## Oxygen interstitials in crystals that contain copper: maximum shift of a host atom and defect formation energy

The maximum shift of a host atom and defect formation energy given here for 8 oxygen interstitials in crystals that contain copper are computed values. They come from r2SCAN calculations carried out with VASP 6.6.1.

```
crystal  crystal structure                            defect  max. shift of a host atom (Å)  defect formation energy (eV)
CuPt2W              P4/mmm  O interstitial, cell of 33 atoms                          0.231                         1.302
Cu3Pt           Cu3Au type  O interstitial, cell of 33 atoms                          0.177                         0.020
CsCu4S3             P4/mmm  O interstitial, cell of 33 atoms                          0.245                        -0.906
GaCuS2                R-3m  O interstitial, cell of 29 atoms                          0.776                        -1.010
MgCu2          cubic Laves  O interstitial, cell of 25 atoms                          0.205                        -2.143
Al4Cu               I4/mmm  O interstitial, cell of 26 atoms                          0.146                        -3.583
Al4CuIr               I422  O interstitial, cell of 25 atoms                          0.146                        -4.394
Hf2Cu               I4/mmm  O interstitial, cell of 28 atoms                          0.107                        -4.783
```

- Crystals with a larger maximum shift of a host atom tend to have a higher defect formation energy. The trend is not strict.
- Compare the O interstitial in GaCuS2 with the O interstitial in CuPt2W. The maximum shift of a host atom is 0.776 Å for the O interstitial in GaCuS2 and 0.231 Å for the O interstitial in CuPt2W. The defect formation energy, however, is -1.010 eV for the O interstitial in GaCuS2 and 1.302 eV for the O interstitial in CuPt2W, so that of the O interstitial in GaCuS2 is lower.
- Of all crystals listed, the O interstitial in CuPt2W has the highest defect formation energy (1.302 eV). The O interstitial in Hf2Cu has the lowest defect formation energy (-4.783 eV).

The defects considered here carry no charge. Atoms removed or added are exchanged with the pure elements.